Table: minimum direct gaps of crystals with the cubic perovskite structure

The table below lists the minimum direct gaps of 7 crystals with the cubic perovskite structure, calculated with G0W0@LDA in ABINIT 10.8.3. The crystal structures had been relaxed with PBE before these calculations were carried out. No calculation was needed for the mean atomic mass, which is obtained from the formula.

```
crystal,mean atomic mass (u),minimum direct gap (eV)
LiNbO3,30,3.67
CaTiO3,27,3.88
YScO3,36,3.99
LiTaO3,47,4.75
CaZrO3,36,5.54
CaHfO3,53,5.68
BaLiF3,40,10.16
```

BaLiF3 has the largest minimum direct gap in the table, at 10.16 eV, whereas the smallest minimum direct gap belongs to LiNbO3, at 3.67 eV. On the whole, the mean atomic mass is higher where the minimum direct gap is larger. CaTiO3 and LiNbO3 go against this tendency. The minimum direct gap is larger for CaTiO3 (3.88 eV) than for LiNbO3 (3.67 eV), whereas the mean atomic mass of CaTiO3, 27 u, is lower than that of LiNbO3, 30 u. The minimum direct gap increases steadily along the series CaTiO3 3.88 eV, CaZrO3 5.54 eV, CaHfO3 5.68 eV, in which a single element is replaced by the next one down its group.